The table lists lattice parameter a, bulk modulus and shear modulus for 21 crystals of space group P-31m that contain oxygen. All values were calculated with MACE-MPA-0 in MACE.

```json
[
  {"crystal": "MnP2O6", "a (Å)": 4.5485, "bulk modulus (GPa)": 159.19, "shear modulus (GPa)": 89.4},
  {"crystal": "Al5GaAg6O12", "a (Å)": 5.1020, "bulk modulus (GPa)": 155.26, "shear modulus (GPa)": 66.9},
  {"crystal": "Al5InAg6O12", "a (Å)": 5.1790, "bulk modulus (GPa)": 151.62, "shear modulus (GPa)": 64.8},
  {"crystal": "AlGaCu2O4", "a (Å)": 5.1295, "bulk modulus (GPa)": 147.79, "shear modulus (GPa)": 62.3},
  {"crystal": "LiAlPb2O6", "a (Å)": 5.3754, "bulk modulus (GPa)": 132.80, "shear modulus (GPa)": 61.1},
  {"crystal": "ScGaCu2O4", "a (Å)": 5.4511, "bulk modulus (GPa)": 132.06, "shear modulus (GPa)": 47.2},
  {"crystal": "AlInAg2O4", "a (Å)": 5.3940, "bulk modulus (GPa)": 131.99, "shear modulus (GPa)": 53.0},
  {"crystal": "HgAs2O6", "a (Å)": 4.9554, "bulk modulus (GPa)": 130.46, "shear modulus (GPa)": 39.1},
  {"crystal": "ScGa2In3Cu6O12", "a (Å)": 5.6016, "bulk modulus (GPa)": 129.73, "shear modulus (GPa)": 43.2},
  {"crystal": "AlGa2In3Cu6O12", "a (Å)": 5.5020, "bulk modulus (GPa)": 129.10, "shear modulus (GPa)": 44.0},
  {"crystal": "AlGaIn2O4", "a (Å)": 5.1964, "bulk modulus (GPa)": 129.04, "shear modulus (GPa)": 64.4},
  {"crystal": "Al2GaIn3Cu6O12", "a (Å)": 5.4544, "bulk modulus (GPa)": 128.90, "shear modulus (GPa)": 43.4},
  {"crystal": "Sc2GaIn3Cu6O12", "a (Å)": 5.6638, "bulk modulus (GPa)": 127.34, "shear modulus (GPa)": 40.3},
  {"crystal": "Zr4Al2CO", "a (Å)": 5.6813, "bulk modulus (GPa)": 122.57, "shear modulus (GPa)": 67.0},
  {"crystal": "AlIn5Ag6O12", "a (Å)": 5.6450, "bulk modulus (GPa)": 107.95, "shear modulus (GPa)": 36.4},
  {"crystal": "PbAs2O6", "a (Å)": 4.9793, "bulk modulus (GPa)": 104.00, "shear modulus (GPa)": 52.5},
  {"crystal": "SrCaSb4O12", "a (Å)": 5.3168, "bulk modulus (GPa)": 94.37, "shear modulus (GPa)": 49.9},
  {"crystal": "CaPbSb4O12", "a (Å)": 5.3321, "bulk modulus (GPa)": 93.47, "shear modulus (GPa)": 48.4},
  {"crystal": "BaNb2O6", "a (Å)": 5.4315, "bulk modulus (GPa)": 82.48, "shear modulus (GPa)": 34.8},
  {"crystal": "LaCrTeO6", "a (Å)": 5.3371, "bulk modulus (GPa)": 72.00, "shear modulus (GPa)": 25.7},
  {"crystal": "CaRu2O6", "a (Å)": 5.2662, "bulk modulus (GPa)": 67.79, "shear modulus (GPa)": 29.9}
]
```

A higher shear modulus tends to go with a higher bulk modulus. This is a tendency, not a strict rule. Compare Zr4Al2CO with ScGaCu2O4. The shear modulus is 67.0 GPa for Zr4Al2CO and 47.2 GPa for ScGaCu2O4. The bulk modulus is 122.57 GPa for Zr4Al2CO and 132.06 GPa for ScGaCu2O4, so Zr4Al2CO has the lower bulk modulus despite its higher shear modulus. The highest shear modulus is found for MnP2O6, with 89.4 GPa. The lowest is found for LaCrTeO6, with 25.7 GPa.